Each row gives one of 6 crystals that contain nitrogen. The columns hold the net spin moment per atom and formation energy, as calculated with PBEsol in Quantum ESPRESSO 7.5.

```
crystal	net moment per atom (μB)	formation energy (eV/atom)
ZrTi2VN4 (P2/m)	0.073	-1.7135
Zr2Ti2CrN5 (Immm)	0.267	-1.6132
Zr4CrC2N3 (I4/mmm)	0.266	-1.2644
TiCrN2 (Imma)	0.536	-1.2604
Zr2CrN (P6_3/mmc)	0.504	-0.6829
Cr3Mo4N7 (C2/m)	0.521	-0.4662
```

The highest formation energy here is -0.4662 eV/atom, for Cr3Mo4N7. The lowest is -1.7135 eV/atom, for ZrTi2VN4. Crystals with a larger net spin moment per atom mostly have a higher formation energy as well. The tendency has exceptions. Compare Zr2Ti2CrN5 with Zr4CrC2N3. The net spin moment per atom of Zr2Ti2CrN5 is larger, at 0.267 μB versus 0.266 μB. Its formation energy, at -1.6132 eV/atom versus -1.2644 eV/atom, is lower all the same. The mean formation energy is -1.5290 eV/atom for the 3 crystals that contain titanium. It is -0.8045 eV/atom for the remaining ones.